# Point defects in crystals that contain iron: maximum atomic spin moment and density of states near the Fermi level

The table below lists the maximum atomic spin moment and density of states near the Fermi level of 9 point defects in crystals that contain iron, calculated with r2SCAN+rVV10 in the unnamed plane-wave code. Before these calculations, the structures had been relaxed with a different method, r2SCAN.

| crystal | crystal structure | defect | max. spin moment of an atom (μB) | DOS within 0.4 eV of the Fermi level (states/eV per atom) |
|---|---|---|---|---|
| Sr2FeCuSO3 | P4/nmm | 12.5% Y | 3.855 | 0.182 |
| BaFeO3 | P6_3/mmc | Cl-doped, cell of 30 atoms | 3.778 | 0.212 |
| Ba2NbFeO6 | P4/mmm | Cu interstitial, cell of 31 atoms | 3.684 | 0.171 |
| Sr2Fe2Se2OF2 | I4/mmm | Sr vacancy, cell of 35 atoms | 3.581 | 0.228 |
| FeIr4 | I4/m | Zn-doped, cell of 30 atoms | 3.230 | 0.758 |
| Fe7Pt | Im-3m | Fe vacancy (next to 6 Fe and 2 Pt), cell of 31 atoms | 3.034 | 0.542 |
| Fe2As | P4/nmm | Pt-doped, cell of 24 atoms | 3.001 | 0.564 |
| BaFe2As2 | I4/mmm | Fe-on-As antisite, cell of 25 atoms | 2.946 | 0.672 |
| FeGe2 | I4/mcm | Ni-doped, cell of 24 atoms | 2.065 | 0.422 |

Start with the extremes: the density of states near the Fermi level is highest for Zn-doped FeIr4, at 0.758 states/eV per atom, and lowest for the Cu interstitial in Ba2NbFeO6, at 0.171 states/eV per atom. As a rule, the larger the maximum atomic spin moment, the lower the density of states near the Fermi level, though not without exceptions. Not every pair follows this. For Zn-doped FeIr4 and Ni-doped FeGe2 the maximum atomic spin moment is 3.230 μB and 2.065 μB, and the density of states near the Fermi level is 0.758 states/eV per atom and 0.422 states/eV per atom, so Zn-doped FeIr4 has the larger maximum atomic spin moment but the higher density of states near the Fermi level. Mean density of states near the Fermi level: 0.198 states/eV per atom for the 4 crystals that contain oxygen, 0.592 states/eV per atom for all others.